Computed volume per atom, density and elastic constant C13 for a set of crystals of three elements

This entry collects volume per atom, density and elastic constant C13 for 13 crystals of three elements. The values come from PET-OMat-S calculations carried out in UPET.

<table>
<tr><th>crystal</th><th>structure</th><th>volume per atom (Å³)</th><th>density (g/cm³)</th><th>C13 (GPa)</th></tr>
<tr><td>B2PN</td><td>P-3m1</td><td>7.83</td><td>3.53</td><td>52.8</td></tr>
<tr><td>Ga3InN4</td><td>P4/mmm</td><td>10.74</td><td>7.35</td><td>131.1</td></tr>
<tr><td>Si7SnC8</td><td>P3m1</td><td>11.18</td><td>3.82</td><td>57.9</td></tr>
<tr><td>HfSi5C6</td><td>P3m1</td><td>11.40</td><td>4.75</td><td>60.6</td></tr>
<tr><td>HfFeO3</td><td>R-3</td><td>12.11</td><td>7.74</td><td>95.1</td></tr>
<tr><td>HfFe4Mo</td><td>P6_3mc</td><td>12.99</td><td>10.61</td><td>101.0</td></tr>
<tr><td>Ti2AlN</td><td>P6_3/mmc</td><td>13.27</td><td>4.28</td><td>86.6</td></tr>
<tr><td>Al3NiCu</td><td>I4mm</td><td>13.49</td><td>5.00</td><td>99.1</td></tr>
<tr><td>GdInN2</td><td>R-3m</td><td>14.26</td><td>8.74</td><td>74.5</td></tr>
<tr><td>LaLuO3</td><td>P3m1</td><td>14.70</td><td>8.17</td><td>77.8</td></tr>
<tr><td>Ga7P5N2</td><td>R3m</td><td>18.18</td><td>4.38</td><td>40.0</td></tr>
<tr><td>Hf6Sn2B</td><td>P-62m</td><td>20.21</td><td>12.04</td><td>96.1</td></tr>
<tr><td>Ga3InP4</td><td>P3m1</td><td>22.24</td><td>4.18</td><td>31.2</td></tr>
</table>

There is a broad tendency for the density and the elastic constant C13 to rise together, with some exceptions. GdInN2 does not follow this pattern: its density is higher than that of Al3NiCu (8.74 g/cm³ against 5.00 g/cm³), yet its elastic constant C13 is lower (74.5 GPa against 99.1 GPa). Hf6Sn2B and Ga3InN4 also run against the trend: Hf6Sn2B has the higher density (12.04 g/cm³ against 7.35 g/cm³), yet its elastic constant C13 of 96.1 GPa is lower than that of Ga3InN4 (131.1 GPa). The elastic constant C13 ranges from 31.2 GPa for Ga3InP4 to 131.1 GPa for Ga3InN4. Crystals that contain phosphorus, of which there are 3, have a mean elastic constant C13 of 41.3 GPa. The rest average 88.0 GPa.